## Debye temperature and formation energy in crystals that contain titanium from calculations

I calculated the Debye temperature and formation energy of 12 crystals that contain titanium with PET-OMAD-S. The program used was UPET. The results are collected in the table.

```
crystal     structure  elastic Debye temperature (K)  formation energy (eV/atom)
TiNbMo2Si8         Pm                            543                      -0.448
Ti3CN2           Immm                            914                      -1.667
ZrTi7Si8         Pmmm                            438                      -0.613
Hf3TiH8        I4/mmm                            231                      -0.579
Ti2Ta2NbC5       Imm2                            614                      -0.823
Hf3TiC4          Pmmm                            552                      -0.953
HfTi2N3        I4/mmm                            644                      -1.936
TiMo4            Fmmm                            375                      -0.048
Ti3TaNb2C6       P2/m                            683                      -0.843
Ti3VSi4            Pm                            641                      -0.759
Ti2MoCN2         Imm2                            747                      -1.210
ZrHf2TiSi4         Pm                            444                      -0.907
```

The table spans values of the formation energy from -1.936 eV/atom to -0.048 eV/atom. The top value is found for TiMo4. The bottom value is found for HfTi2N3. Most crystals with a higher Debye temperature show a lower formation energy. This does not have to hold for every pair. The trend does not hold for Ti3VSi4 and ZrHf2TiSi4. Ti3VSi4 has a Debye temperature of 641 K, while ZrHf2TiSi4 has 444 K. However, Ti3VSi4 has a formation energy of -0.759 eV/atom, which is higher than the -0.907 eV/atom of ZrHf2TiSi4. A similar Debye temperature does not mean a similar formation energy. HfTi2N3 and Ti3VSi4 show this with a Debye temperature of 644 K and 641 K, but a formation energy of -1.936 eV/atom and -0.759 eV/atom. Of the crystals in the table, 3 contain nitrogen. Their mean formation energy is -1.604 eV/atom. The mean formation energy of all others is -0.664 eV/atom.